9 crystals that contain iodine listed. Their effective hole mass and density were calculated with LDA, run in CP2K.

| crystal | hole mass (mₑ) | density (g/cm³) |
|---|---|---|
| Ag4I3Cl (P3m1) | 0.54 | 6.299 |
| Ca2AsI (R-3m) | 0.53 | 4.048 |
| CdSnI3Br (Cm) | 0.85 | 5.490 |
| VI2 (CdI2 type) | 1.33 | 5.650 |
| Ca3AsI3 (Pm-3m) | 0.29 | 4.259 |
| Ca6As2PI3 (C2/m) | 0.56 | 3.892 |
| AsI3 (R-3) | 0.87 | 5.394 |
| In2IBr (Amm2) | 0.20 | 5.756 |
| Cs2Pb2IBr5 (Cmmm) | 0.13 | 5.051 |

Density runs from 3.892 g/cm³ for Ca6As2PI3 up to 6.299 g/cm³ for Ag4I3Cl. Checked effective hole mass against density. No clear relation in this set. The 3 crystals that contain calcium average 4.066 g/cm³ in density. The others average 5.607 g/cm³.